Computed values for point defects in crystals that contain tin: maximum atomic spin moment, distance to the site's neighbours and change in volume per atom

Calculations with PBEsol in VASP give the maximum atomic spin moment, distance to the site's neighbours and change in volume per atom of the 10 point defects in crystals that contain tin listed in the table below.

```
crystal       crystal structure                      defect  max. spin moment of an atom (μB)  mean distance to neighbours (Å)  change in volume (%)
MnCu2SnS4                 I-42m                    12.5% Pd                             3.891                            2.356                  0.29
Si6Ge5Sn                   P3m1  Mn-doped, cell of 36 atoms                             3.011                            2.485                 -0.69
K4SnTe4                   P-43m                      25% As                             0.330                            2.562                 -3.18
Si5SnN8                      Pm  Se-doped, cell of 28 atoms                             0.274                            2.316                 -0.18
Mg4Si2GeSnN8                 P1  Sb-doped, cell of 32 atoms                             0.177                            2.083                  4.07
Si3Ge2SnN8                   C2  In-doped, cell of 28 atoms                             0.166                            2.084                  4.55
GeSnO4                    I-4m2  In-doped, cell of 30 atoms                             0.131                            2.124                  0.76
BaSnF6                      R-3  In-doped, cell of 32 atoms                             0.130                            2.063                  1.15
Mg3ZnSn2O8                 R-3m  Al-doped, cell of 28 atoms                             0.111                            1.827                 -3.18
Hf2SiSnO8                 I-4m2  In-doped, cell of 48 atoms                             0.087                            2.000                  2.37
```

The largest maximum atomic spin moment in the table belongs to MnCu2SnS4 with 12.5% Pd (3.891 μB), the smallest to In-doped Hf2SiSnO8 (0.087 μB). A larger maximum atomic spin moment mostly goes together with a larger distance to the site's neighbours in this table, although some crystals depart from this. MnCu2SnS4 with 12.5% Pd is an exception: its maximum atomic spin moment is larger than that of K4SnTe4 with 25% As (3.891 μB against 0.330 μB), yet its distance to the site's neighbours is smaller, 2.356 Å against 2.562 Å.